# Crystals that contain carbon and their mean nearest-neighbour distance and density

The calculations cover 12 crystals that contain carbon. They were run with PBE in VASP 6.6.1. The table collects the resulting mean nearest-neighbour distance and density. Mean atomic mass needs no calculation of the crystal. The formula fixes it. Measured volumes are usually slightly smaller than those from PBE. So measured densities are usually slightly higher.

| crystal | structure | mean nearest-neighbour distance (Å) | mean atomic mass (u) | density (g/cm³) |
|---|---|---|---|---|
| TiW4CN4 | P3m1 | 2.1781 | 85.13 | 13.66 |
| Hf4TaC5 | R-3m | 2.2910 | 95.50 | 12.95 |
| Hf4C3 | I4/mmm | 2.2762 | 107.14 | 12.49 |
| GePbC2 | P-4m2 | 2.1090 | 75.96 | 8.12 |
| SrHfCO | R3m | 2.3634 | 73.53 | 8.05 |
| LaNi2B2C | I4/mmm | 1.9021 | 48.32 | 6.82 |
| Sr3Hf3Al2C2 | P-4m2 | 2.5541 | 87.63 | 6.37 |
| Ge5C3 | Amm2 | 1.9910 | 49.90 | 5.43 |
| Ti8CN7 | Cmmm | 2.1220 | 30.81 | 5.30 |
| Ti4Ge3C | Pm | 2.2181 | 52.67 | 5.10 |
| NbAlC2 | P3m1 | 2.0633 | 35.98 | 4.76 |
| K2VCS | P-6m2 | 2.5808 | 34.64 | 2.49 |

The density and the mean atomic mass tend to go together. A higher density mostly comes with a higher mean atomic mass. An exception appears with TiW4CN4 and Hf4C3. Of the two, TiW4CN4 has the higher density: 13.66 g/cm³ versus 12.49 g/cm³. Its mean atomic mass, however, is lower: 85.13 u versus 107.14 u. Hf4C3 is less dense than TiW4CN4, even with heavier atoms. The explanation lies in how much room they take. In Hf4C3, each atom occupies 14.25 Å³. In TiW4CN4, each occupies 10.35 Å³. With density set by mass over volume per atom, this is the full reason.